# Crystals with the rutile structure: minimum direct gaps

The minimum direct gaps in this table were calculated for 8 crystals with the rutile structure with PBE. The calculations were run in ABINIT. The calculations start from structures that had been relaxed beforehand with PBEsol. The mean atomic mass follows from the formula, so it is not a calculated result.

```json
[
  {"crystal": "SiO2", "minimum direct gap (eV)": 5.411, "mean atomic mass (u)": 20.03},
  {"crystal": "HfO2", "minimum direct gap (eV)": 4.061, "mean atomic mass (u)": 70.16},
  {"crystal": "PbCl2", "minimum direct gap (eV)": 3.133, "mean atomic mass (u)": 92.70},
  {"crystal": "PbBr2", "minimum direct gap (eV)": 2.669, "mean atomic mass (u)": 122.34},
  {"crystal": "PbI2", "minimum direct gap (eV)": 2.195, "mean atomic mass (u)": 153.67},
  {"crystal": "TiO2", "minimum direct gap (eV)": 1.930, "mean atomic mass (u)": 26.62},
  {"crystal": "GeO2", "minimum direct gap (eV)": 1.600, "mean atomic mass (u)": 34.88},
  {"crystal": "SnO2", "minimum direct gap (eV)": 0.962, "mean atomic mass (u)": 50.24}
]
```

- No clear connection between the minimum direct gap and the mean atomic mass can be seen among these crystals.
- Moving one element down its group gives the series SiO2 5.411 eV, GeO2 1.600 eV, SnO2 0.962 eV, and along it the minimum direct gap drops with each step.
- At 5.411 eV, the minimum direct gap of SiO2 is the largest listed here. The smallest value, 0.962 eV, is that of SnO2.